## Calculated mean nearest-neighbour distance, density and lattice parameter c for crystals of space group Pmc2_1

The table lists the mean nearest-neighbour distance, density and lattice parameter c of 6 crystals of space group Pmc2_1, calculated with Stillinger-Weber in LAMMPS.

| crystal | mean nearest-neighbour distance (Å) | density (g/cm³) | c (Å) |
|---|---|---|---|
| Zn2SeS | 2.38 | 4.7 | 6.42 |
| Zn2TeSe | 2.51 | 5.5 | 6.81 |
| Cd2SeS | 2.55 | 5.3 | 6.86 |
| Hg2SeS | 2.56 | 8.0 | 6.89 |
| Hg2TeSe | 2.68 | 8.2 | 7.24 |
| HgCdTe2 | 2.80 | 7.0 | 7.47 |

The lattice parameter c ranges from 6.42 Å for Zn2SeS to 7.47 Å for HgCdTe2. Ranking the table by the mean nearest-neighbour distance gives the same sequence as ranking it by the lattice parameter c. Split by whether they contain mercury, the crystals differ in mean lattice parameter c: 7.20 Å for those 3, 6.70 Å for the others.